Table of films with (010) faces with surface energy, density of states near the Fermi level and work function

Below are 20 films with (010) faces with their surface energy, density of states near the Fermi level and work function. All values are calculated: r2SCAN, run in GPAW.

\begin{tabular}{lrrrrr}
\hline
crystal & crystal structure & film & surface energy (J/m²) & DOS within 0.2 eV of the Fermi level (states/eV per atom) & work function (eV) \\
\hline
CuAsS(010) & Pnma & 3.8 Å & 0.4 & 0.151 & 5.144 \\
GaNiIrBi(010) & Pmn2\_1 & 10.5 Å & 1.5 & 0.597 & 4.316 \\
TiSiGe(010) & Fdd2 & 4.3 Å & 1.6 & 0.674 & 4.203 \\
HfTaNbC3(010) & Imm2 & 9.0 Å & 1.6 & 0.227 & 3.383 \\
Ti2SiGe(010) & C2/m & 9.1 Å & 1.6 & 0.817 & 4.143 \\
ZrTiSi4(010) & P-1 & 15.1 Å & 1.7 & 0.348 & 3.802 \\
Zr2HfN3(010) & Immm & 9.1 Å & 1.7 & 0.420 & 1.955 \\
MoSiGe(010) & Fdd2 & 4.4 Å & 1.8 & 0.721 & 4.338 \\
NbAl6W(010) & C2/m & 9.7 Å & 1.9 & 0.281 & 4.446 \\
ZrWSi2(010) & Pmc2\_1 & 10.0 Å & 1.9 & 0.478 & 3.463 \\
CoNiGe2(010) & Pmc2\_1 & 5.9 Å & 2.1 & 0.385 & 4.362 \\
CoPtSi2(010) & Pmc2\_1 & 17.7 Å & 2.2 & 0.267 & 4.686 \\
Ti2Ni2SiGe(010) & P2\_1/m & 5.5 Å & 2.5 & 1.019 & 4.603 \\
W3MoSi8(010) & Cmmm & 11.7 Å & 2.6 & 0.320 & 4.546 \\
CoNiSi2(010) & Pmn2\_1 & 5.2 Å & 2.8 & 0.867 & 5.049 \\
TaNbP2(010) & Pmm2 & 14.9 Å & 2.8 & 0.348 & 4.690 \\
W5Mo(010) & Cmmm & 4.5 Å & 3.3 & 0.945 & 4.627 \\
TaNbN2(010) & Pmm2 & 13.2 Å & 3.3 & 0.334 & 4.365 \\
Ta2NbCN2(010) & Amm2 & 18.3 Å & 3.4 & 0.323 & 4.559 \\
Ta2MoCN2(010) & Amm2 & 18.2 Å & 3.5 & 0.320 & 4.500 \\
\hline
\end{tabular}

The density of states near the Fermi level is highest for Ti2Ni2SiGe(010), with 1.019 states/eV per atom, and lowest for CuAsS(010), with 0.151 states/eV per atom. I find no clear relation between the work function and the density of states near the Fermi level in this table. 5 crystals contain germanium. Their density of states near the Fermi level averages 0.723 states/eV per atom, against 0.415 states/eV per atom for the remaining ones.